Here are 9 crystals of space group Cm that contain arsenic. For each one we give the lattice parameter c and effective hole mass, calculated with PBEsol in ABINIT 10.8.3.

| crystal | c (Å) | hole mass (mₑ) |
|---|---|---|
| Al2GaAsP2 | 5.5245 | 0.263 |
| Al2GaAs2P | 5.5953 | 0.223 |
| Al3GaInAs5 | 5.7538 | 0.346 |
| Al3Ga2InAs3P3 | 6.8870 | 0.213 |
| Al3Ga3SbAs3P2 | 6.9389 | 0.204 |
| Al3GaIn2As3P3 | 6.9691 | 0.207 |
| Al3Ga3Sb2As3P | 7.0789 | 0.156 |
| Ba2Mg4BiAs3 | 7.9093 | 0.204 |
| Ba2Mg4Bi3As | 8.2448 | 0.130 |

Ba2Mg4Bi3As has the largest lattice parameter c in the table, at 8.2448 Å. Al2GaAsP2 has the smallest lattice parameter c, at 5.5245 Å. Compare the effective hole mass with the lattice parameter c. On the whole, a larger effective hole mass comes with a smaller lattice parameter c. Compare Al3GaInAs5 with Al2GaAsP2. The effective hole mass is 0.346 mₑ for Al3GaInAs5 and 0.263 mₑ for Al2GaAsP2. By the tendency, you would expect the opposite of what we find: the lattice parameter c of Al3GaInAs5 is larger, 5.7538 Å against 5.5245 Å.